Basal-plane lattice thermal conductivity at 300 K, mean nearest-neighbour distance and minimum direct gap of crystals of three elements: calculated values

The table lists the calculated basal-plane lattice thermal conductivity at 300 K, mean nearest-neighbour distance and minimum direct gap of 14 crystals of three elements, obtained at the r2SCAN level with the unnamed code.

| crystal | structure | basal-plane lattice thermal conductivity at 300 K (W/(m K)) | mean nearest-neighbour distance (Å) | minimum direct gap (eV) |
|---|---|---|---|---|
| LuPO4 | I4_1/amd | 14.2 | 1.66 | 6.871 |
| GaIn3P4 | P3m1 | 40.2 | 2.48 | 0.875 |
| InPO4 | I4_1/amd | 7.0 | 1.65 | 3.973 |
| LiNbO3 | R3c | 4.0 | 1.91 | 4.071 |
| GaIn3N4 | P3m1 | 62.1 | 2.07 | 0.278 |
| SiGe2C3 | P3m1 | 213.0 | 1.93 | 3.648 |
| ZnSnN2 | I-42d | 45.2 | 2.06 | 0.389 |
| YPO4 | I4_1/amd | 14.7 | 1.67 | 6.789 |
| NaIO3 | P6_3 | 1.8 | 1.91 | 4.657 |
| ScPO4 | I4_1/amd | 14.9 | 1.64 | 5.421 |
| GaIn5P6 | P3m1 | 43.1 | 2.51 | 0.837 |
| ZnSnP2 | I-42d | 37.1 | 2.42 | 1.252 |
| LiIO3 | P6_3 | 2.2 | 1.86 | 4.379 |
| GaIn5N6 | P3m1 | 56.6 | 2.10 | 0.178 |

Among these crystals, LuPO4 had the largest minimum direct gap, at 6.871 eV, and GaIn5N6 the smallest, at 0.178 eV. Crystals with a larger mean nearest-neighbour distance mostly had a smaller minimum direct gap. Not every pair followed this tendency. GaIn3P4 had the larger mean nearest-neighbour distance (2.48 Å against 2.07 Å for GaIn3N4), yet its minimum direct gap was larger: 0.875 eV against 0.278 eV.